# Results for crystals that contain zirconium: elastic constant C12, density and elastic constant C13

Collected below are the elastic constant C12, density and elastic constant C13 of 10 crystals that contain zirconium, obtained from SevenNet-l3i5 calculations carried out with SevenNet. The column for mean atomic mass stands apart from the others, being derived from the formula rather than calculated.

| crystal | structure | C12 (GPa) | density (g/cm³) | mean atomic mass (u) | C13 (GPa) |
|---|---|---|---|---|---|
| ZrSiC2 | R3m | 109 | 4.279 | 35.8 | 88 |
| ZrHfAl4C5 | R3m | 106 | 5.476 | 39.8 | 78 |
| Sr3ZrNb2O9 | P-3m1 | 113 | 5.397 | 45.6 | 134 |
| Zr3AlMo2N6 | P3m1 | 184 | 7.149 | 48.0 | 190 |
| Zr2NbCN2 | I4mm | 213 | 7.191 | 52.6 | 143 |
| ZrVWC2 | R3m | 120 | 9.310 | 70.0 | 184 |
| Zr2TiGe | Heusler | 110 | 6.382 | 75.7 | 102 |
| ZrWN2 | P-6 | 270 | 10.532 | 75.8 | 203 |
| ZrWN2 | P-3m1 | 283 | 11.000 | 75.8 | 220 |
| Zr2HfGeSe8 | P-42m | 70 | 6.154 | 88.8 | 66 |

The elastic constant C13 ranges from 66 GPa for Zr2HfGeSe8 to 220 GPa for ZrWN2 (P-3m1). The table shows a general tendency for the elastic constant C13 to rise with the elastic constant C12, even if individual crystals depart from it. A comparison of Zr2NbCN2 with Zr3AlMo2N6 runs the other way. With 213 GPa against 184 GPa, the elastic constant C12 of Zr2NbCN2 is higher, while its elastic constant C13, 143 GPa against 190 GPa, is lower. Of the crystals listed, 3 contain tungsten. Their mean elastic constant C13 is 202 GPa, against 114 GPa for the remainder.